For 7 vanadium-doped crystals, the gap between filled and empty levels, maximum atomic spin moment and distance to the site's neighbours were calculated with PBE, using GPAW 26.7.0. The results are given in the table below.

| crystal | crystal structure | defect | gap between filled and empty levels (eV) | max. spin moment of an atom (μB) | mean distance to neighbours (Å) |
|---|---|---|---|---|---|
| MoSeS | – | V-doped, sheet, cell of 36 atoms | 0.05 | 0.32 | 2.4372 |
| BaSrTi2O6 | P4mm | V-doped, cell of 30 atoms | 0.00 | 0.81 | 1.9661 |
| TiO2 | Pnma | V-doped, cell of 24 atoms | 0.56 | 0.85 | 1.8786 |
| HfTi3O8 | Cmmm | V-doped, cell of 24 atoms | 0.07 | 0.87 | 1.9582 |
| Si2Ge3SnN8 | Pm | V-doped, cell of 28 atoms | 0.30 | 0.89 | 1.8742 |
| GaF3 | R-3c | V-doped, cell of 32 atoms | 0.44 | 1.80 | 1.9586 |
| CrGeTe3 | – | V-doped, sheet, cell of 30 atoms | 0.02 | 2.86 | 2.7987 |

At the upper end of the maximum atomic spin moment values is V-doped CrGeTe3, with 2.86 μB. At the lower end is V-doped MoSeS, with 0.32 μB. In this table, the gap between filled and empty levels and the maximum atomic spin moment show no clear relation to each other.